Below are the lattice parameter a and band gap of 17 crystals of space group P-42m. They were calculated with LDA. The program was GPAW. The mean atomic mass is not a result of the calculations. It follows from the formula of each crystal.

```
crystal,a (Å),mean atomic mass (u),band gap (eV)
In4SbAsP2,6.01,90,0.00
In4SbAs2P,6.08,95,0.00
Y2ScAlN4,4.93,38,0.88
Al2GaBAs4,5.40,54,0.54
In2CdSe4,5.70,94,0.83
Si14SnPb,5.55,45,0.00
ScAlGa2N4,4.57,33,2.68
AlGaIn2As4,5.81,78,0.30
Al4SbAsP2,5.65,46,0.50
AlGa2BP4,5.22,38,1.03
Al4Bi2SbAs,6.06,90,0.41
Al2GaInP4,5.54,45,1.45
Ag2HgI4,6.22,132,0.91
AlGaIn2Sb4,6.25,102,0.15
ZrHf2TiS8,6.08,63,0.52
Ca4SiI2Br2,6.90,67,0.27
AlGaIn2N4,4.66,48,0.95
```

The lattice parameter a ranges from 4.57 Å for ScAlGa2N4 to 6.90 Å for Ca4SiI2Br2. Crystals with a higher mean atomic mass mostly have a larger lattice parameter a as well. In2CdSe4 and ZrHf2TiS8 go against this tendency. The mean atomic mass of In2CdSe4 is higher, at 94 u against 63 u. Yet its lattice parameter a is smaller, at 5.70 Å against 6.08 Å. In4SbAs2P and Ca4SiI2Br2 form another exception. In4SbAs2P has the higher mean atomic mass, at 95 u against 67 u. Yet its lattice parameter a is smaller, at 6.08 Å against 6.90 Å. Of the crystals in the table, 3 contain nitrogen. For these, the lattice parameter a averages 4.72 Å. For the rest, it averages 5.89 Å.